Electron affinity and surface energy of films with (110) faces

In the table that follows, each of 20 films with (110) faces is listed with its electron affinity and surface energy, as calculated in GPAW with LDA.

| crystal | crystal structure | film | electron affinity (eV) | surface energy (J/m²) |
|---|---|---|---|---|
| Si2N2O(110) | Cmc2_1 | 9.3 Å | 3.30 | 2.1 |
| ZrO2(110) | I4_1/amd | 5.6 Å | 2.97 | 1.7 |
| SrO(110) | rock salt | 9.0 Å | 1.67 | 1.4 |
| ScInN2(110) | P4/mmm | 9.0 Å | 3.93 | 1.2 |
| CdO(110) | zinc blende | 7.1 Å | 5.51 | 1.0 |
| AlP(110) | zinc blende | 3.8 Å | 4.01 | 0.9 |
| Ta2O5(110) | Cmmm | 7.3 Å | 4.22 | 0.8 |
| BeSe(110) | zinc blende | 7.2 Å | 3.75 | 0.7 |
| InAs(110) | zinc blende | 10.7 Å | 4.44 | 0.7 |
| ZnSnSb2(110) | I-42d | 8.8 Å | 4.65 | 0.6 |
| InSb(110) | zinc blende | 6.9 Å | 4.73 | 0.6 |
| GaCuSe2(110) | I-42d | 5.9 Å | 4.98 | 0.5 |
| Na2S(110) | antifluorite | 15.8 Å | 2.61 | 0.5 |
| ZnTe(110) | zinc blende | 12.7 Å | 3.57 | 0.4 |
| AlAgTe2(110) | I-42d | 8.8 Å | 4.18 | 0.4 |
| PbTe(110) | rock salt | 9.0 Å | 4.18 | 0.4 |
| CdTe(110) | zinc blende | 9.1 Å | 4.05 | 0.4 |
| CsCl(110) | CsCl type | 14.0 Å | 1.11 | 0.2 |
| RbBr(110) | CsCl type | 11.2 Å | 1.76 | 0.2 |
| KNaH2(110) | P4/mmm | 7.7 Å | 1.46 | 0.2 |

No clear connection between the electron affinity and the surface energy can be read from these values. The electron affinity is largest for CdO(110), at 5.51 eV, and smallest for CsCl(110), at 1.11 eV.